The volume per atom, density and formation energy given here for 17 crystals of space group Cm that contain sulfur are computed values. They come from LDA calculations carried out with CP2K 2026.2. Some of these crystals exist only on paper. Calculations of this kind do not show whether all of them can be made.

| crystal | volume per atom (Å³) | density (g/cm³) | formation energy (eV/atom) |
|---|---|---|---|
| Co3Ni3Sn4Te2S2 | 16.5 | 8.265 | -0.17 |
| Co3Ni3Sn4Te3S | 18.2 | 8.101 | -0.06 |
| Co3Ni3Sn4TeS3 | 15.7 | 7.938 | -0.28 |
| Bi2Sb2Te2SeS3 | 26.6 | 6.805 | -0.23 |
| ZnCd2Hg3Te3S3 | 27.9 | 6.802 | -0.33 |
| Bi2Sb2Te3S3 | 27.9 | 6.795 | -0.19 |
| Bi2Sb2TeSe2S3 | 25.8 | 6.709 | -0.25 |
| AlGa2Tl3Se3S3 | 24.7 | 6.245 | -0.43 |
| BiSbS3 | 23.3 | 6.082 | -0.31 |
| Sn4Se5S3 | 23.5 | 5.681 | -0.38 |
| Cd2TeS | 28.6 | 5.580 | -0.50 |
| TiSn3Te2Se2S4 | 25.0 | 5.230 | -0.52 |
| Sn2SeS3 | 22.4 | 5.106 | -0.45 |
| MgZn2CdSe3S | 23.4 | 4.761 | -0.81 |
| MgZn2CdSe2S2 | 22.6 | 4.501 | -0.86 |
| Mg7HgSe2S6 | 23.5 | 3.179 | -1.22 |
| Al3GaS6 | 18.1 | 3.140 | -1.12 |

The density of Co3Ni3Sn4Te2S2 is the highest in this set, at 8.265 g/cm³. At the other end, Al3GaS6 has a density of 3.140 g/cm³. There is a tendency for formation energy and density to move in the same direction. Crystals with a higher formation energy mostly show a higher density. An example against the trend is Bi2Sb2Te3S3. Its formation energy of -0.19 eV/atom exceeds the -0.28 eV/atom of Co3Ni3Sn4TeS3. Its density of 6.795 g/cm³ is nonetheless lower than that of Co3Ni3Sn4TeS3, which is 7.938 g/cm³. Bi2Sb2TeSe2S3 and ZnCd2Hg3Te3S3 form another exception. The formation energy of Bi2Sb2TeSe2S3 (-0.25 eV/atom) is higher than that of ZnCd2Hg3Te3S3 (-0.33 eV/atom). The density of Bi2Sb2TeSe2S3 (6.709 g/cm³) is, however, lower than that of ZnCd2Hg3Te3S3 (6.802 g/cm³).